**Crystals that contain lithium: electronic permittivity and band gap**

The following table gives the electronic permittivity and band gap for 7 crystals that contain lithium. The values are results of PBE calculations run in ABINIT 10.8.3.

| crystal | structure | electronic relative permittivity | band gap (eV) |
|---|---|---|---|
| NaLiBrCl | R3m | 2.906 | 4.5 |
| Li2BrCl | R-3m | 3.192 | 5.0 |
| LiBr | rock salt | 3.417 | 4.9 |
| NaLiS | half-Heusler | 3.632 | 3.0 |
| LiI | rock salt | 4.128 | 4.2 |
| LiH | rock salt | 4.377 | 3.0 |
| LiMgN | half-Heusler | 5.102 | 2.3 |

The highest electronic permittivity in the table belongs to LiMgN (5.102), whereas the lowest electronic permittivity is found for NaLiBrCl (2.906). As a rule, though not without exceptions, a larger band gap is accompanied by a lower electronic permittivity.

The trend does not hold for all pairs. The band gap of Li2BrCl is larger than that of NaLiBrCl (5.0 eV against 4.5 eV), but its electronic permittivity is higher (3.192 against 2.906). A comparison of group means shows that the 3 crystals that contain bromine average 3.172 in electronic permittivity, and the others 4.310.